# Calculated volume per atom and density for crystals that contain aluminium

The table lists the volume per atom and density of 13 crystals that contain aluminium, calculated with PBEsol+D3 in GPAW. Unlike the other columns, the mean atomic mass follows directly from the formula.

```
crystal	structure	volume per atom (Å³)	density (g/cm³)	mean atomic mass (u)
MgAl2Ge2	P-3m1	19.4	3.82	45
Zr2AlSi	Amm2	17.9	5.52	59
AlAu	CsCl type	15.7	11.83	112
TiAl3	Pmm2	15.5	3.46	32
Al2Cu	I4/mmm	15.3	4.25	39
TiAl3	Cu3Au type	15.0	3.56	32
Al3Cu	P4/mmm	14.4	4.17	36
AlPt	CsCl type	14.0	13.17	111
AlCu	CsCl type	12.6	5.96	45
AlCu3	Cu3Au type	11.6	7.80	54
AlNi	P4/mmm	11.5	6.17	43
AlNi	CsCl type	11.5	6.20	43
AlNi3	Fm-3m	10.8	7.83	51
```

A higher density mostly goes with a higher mean atomic mass. AlNi (CsCl type) runs against this: its density is higher than that of Zr2AlSi (6.20 g/cm³ against 5.52 g/cm³), yet its mean atomic mass is lower (43 u against 59 u). Density equals the mean atomic mass divided by the volume per atom. For Zr2AlSi the volume per atom is 17.9 Å³, against 11.5 Å³ for AlNi (CsCl type), which outweighs its heavier atoms and makes Zr2AlSi the less dense crystal. Likewise, Al2Cu does not follow the tendency relative to MgAl2Ge2. Its density is higher (4.25 g/cm³ against 3.82 g/cm³), and its mean atomic mass is nevertheless lower (39 u against 45 u). Because density is the mean atomic mass divided by the volume per atom, the larger volume per atom of MgAl2Ge2 decides the comparison. It is 19.4 Å³, against 15.3 Å³ for Al2Cu, so MgAl2Ge2 is the less dense of the two in spite of its heavier atoms. The highest density is found for AlPt and the lowest for TiAl3 (Pmm2), with 13.17 g/cm³ and 3.46 g/cm³.